For 7 films with (10-10) faces, the surface energy, electron affinity and ionisation energy were computed at the WC level with SIESTA 5.4.2. The results are collected in the table.

\begin{tabular}{lrrrrr}
\hline
crystal & crystal structure & film & surface energy (J/m²) & electron affinity (eV) & ionisation energy (eV) \\
\hline
CdSn2Te3(10-10) & P-3m1 & 7.8 Å & 0.450 & 4.0 & 4.56 \\
HgS(10-10) & wurtzite & 14.4 Å & 0.283 & 4.9 & 5.49 \\
CdSe(10-10) & wurtzite & 11.2 Å & 0.342 & 4.4 & 5.74 \\
CdS(10-10) & P6\_3mc & 3.6 Å & 0.381 & 3.7 & 5.84 \\
ZnS(10-10) & wurtzite & 13.1 Å & 0.555 & 3.5 & 5.99 \\
Na2LiF3(10-10) & P-3m1 & 11.0 Å & 0.812 & 1.0 & 6.28 \\
ZnSnF6(10-10) & R-3 & 7.6 Å & 0.766 & 6.2 & 7.97 \\
\hline
\end{tabular}

The highest surface energy in the table is found for Na2LiF3(10-10) (0.812 J/m²), the lowest for HgS(10-10) (0.283 J/m²). The surface energy is mostly higher where the ionisation energy is higher. Against this trend, the surface energy of CdSe(10-10) (0.342 J/m²) is lower than that of CdSn2Te3(10-10) (0.450 J/m²), even though the ionisation energy of CdSe(10-10) (5.74 eV) is higher than that of CdSn2Te3(10-10) (4.56 eV). The 3 crystals that contain cadmium have a mean surface energy of 0.391 J/m², the others one of 0.604 J/m².